Films with (11-20) faces: calculated electron affinity, ionisation energy and surface energy

The following table summarizes the electron affinity, ionisation energy and surface energy of 9 films with (11-20) faces, as calculated with the unnamed plane-wave code at the r2SCAN level.

```
crystal            crystal structure    film  electron affinity (eV)  ionisation energy (eV)  surface energy (J/m²)
LiNbO3(11-20)                    R3c   7.8 Å                     4.1                     7.5                  1.300
CaClF(11-20)                P6_3/mmc   9.8 Å                     1.0                     6.8                  0.658
Mg2Zn2SeS3(11-20)               P3m1   5.9 Å                     3.0                     6.2                  0.573
LiAlO2(11-20)                   R-3m  14.0 Å                     1.8                     6.1                  2.308
Cd5SeS4(11-20)                   R3m   6.2 Å                     4.0                     6.1                  0.466
InN(11-20)                  wurtzite   5.4 Å                     4.8                     5.3                  1.574
ScInSe2(11-20)                   R3m   5.7 Å                     3.8                     5.0                  0.553
Mg2ZnO3(11-20)                 P-3m1   4.5 Å                     3.4                     4.4                  2.323
SrCdSnH2(11-20)                 P3m1  14.2 Å                     3.7                     4.1                  0.541
```

For the crystals in the table, the electron affinity gives no clear indication of the surface energy. A mean surface energy of 1.977 J/m² is obtained for the 3 crystals that contain oxygen, and one of 0.728 J/m² for the remaining crystals. The surface energy ranges from 0.466 J/m² for Cd5SeS4(11-20) to 2.323 J/m² for Mg2ZnO3(11-20).